**Computed birefringence, electronic permittivity, volume per atom and minimum direct gap of some crystals of space group R32**

Here we compare 8 crystals of space group R32 by their birefringence, electronic permittivity, volume per atom and minimum direct gap. The values are not measured but calculated, with PBEsol in VASP 6.6.1.

```
crystal    birefringence, extraordinary less ordinary index  electronic relative permittivity  volume per atom (Å³)  minimum direct gap (eV)
LuYAl2O6                                            −0.0466                             4.189                  9.89                     5.32
LaYAl2O6                                            −0.0378                             4.497                 10.46                     4.57
LaAl2BiO6                                            0.0308                             5.911                 10.76                     2.81
MgHfO3                                               0.0399                             4.006                 11.35                     4.70
ScInO3                                              −0.0830                             4.768                 12.21                     3.08
YScO3                                               −0.0690                             4.525                 12.89                     4.42
BaAl2B2O7                                           −0.0871                             2.537                 14.84                     4.76
KMg2BO3F2                                           −0.0788                             2.023                 16.45                     4.84
```

Of all the crystals listed, LuYAl2O6 has the largest minimum direct gap (5.32 eV) and LaAl2BiO6 the smallest (2.81 eV). Crystals with a larger minimum direct gap mostly have a lower electronic permittivity. Compare LuYAl2O6 with BaAl2B2O7. The minimum direct gap of LuYAl2O6 is 5.32 eV, that of BaAl2B2O7 4.76 eV, and yet the electronic permittivity of LuYAl2O6 (4.189) is higher than that of BaAl2B2O7 (2.537).